**Crystals that contain arsenic: computed volume per atom and minimum optical phonon frequency**

For 17 crystals that contain arsenic, the volume per atom and minimum optical phonon frequency given here come from MACE-MPA-0 calculations run in MACE. Unlike the other columns, the mean atomic mass follows directly from the formula.

| crystal | structure | volume per atom (Å³) | min. optical phonon at Γ (cm⁻¹) | mean atomic mass (u) |
|---|---|---|---|---|
| PbSb2As2O9 | I4/mmm | 15.08 | -267 | 53.2 |
| NbAsO4 | P-4m2 | 11.49 | -159 | 38.6 |
| BaCaYAsO6 | F-43m | 13.65 | -140 | 43.7 |
| Ag2SnBiAsS6 | P312 | 22.49 | -74 | 73.7 |
| Mg6Sb3As | R-3m | 28.35 | -49 | 58.6 |
| TaNb4As5 | C2/m | 18.24 | -26 | 92.7 |
| Al4Sb3As3P4 | R3m | 25.88 | 15 | 58.7 |
| Al4InSb4As | R3m | 29.63 | 30 | 78.5 |
| Al5SbAs5P | Cm | 23.75 | 37 | 55.2 |
| Ba2PbAs2 | Cmc2_1 | 35.13 | 37 | 126.3 |
| Al3Ga4BiAs6 | I-4m2 | 24.77 | 38 | 72.7 |
| Al3In3As2N4 | P3m1 | 17.20 | 45 | 52.6 |
| MgGa2As2 | R-3m | 21.71 | 62 | 62.7 |
| Ca4SbAs | I4mm | 29.92 | 74 | 59.5 |
| B2AsPO8 | I-4 | 11.72 | 79 | 21.3 |
| Mo6As5P | P-62m | 15.59 | 110 | 81.8 |
| Cr2AsP | Pmn2_1 | 13.45 | 124 | 52.5 |

Sorting by minimum optical phonon frequency does not bring the mean atomic masses into any clear order. The minimum optical phonon frequencies span -267 cm⁻¹ (PbSb2As2O9) to 124 cm⁻¹ (Cr2AsP). Averaged over the 4 crystals that contain oxygen, the minimum optical phonon frequency is -122 cm⁻¹, compared with 33 cm⁻¹ for the rest. Where the phonon table shows a negative frequency, the frequency is imaginary. This indicates that the crystal is not stable in the listed structure.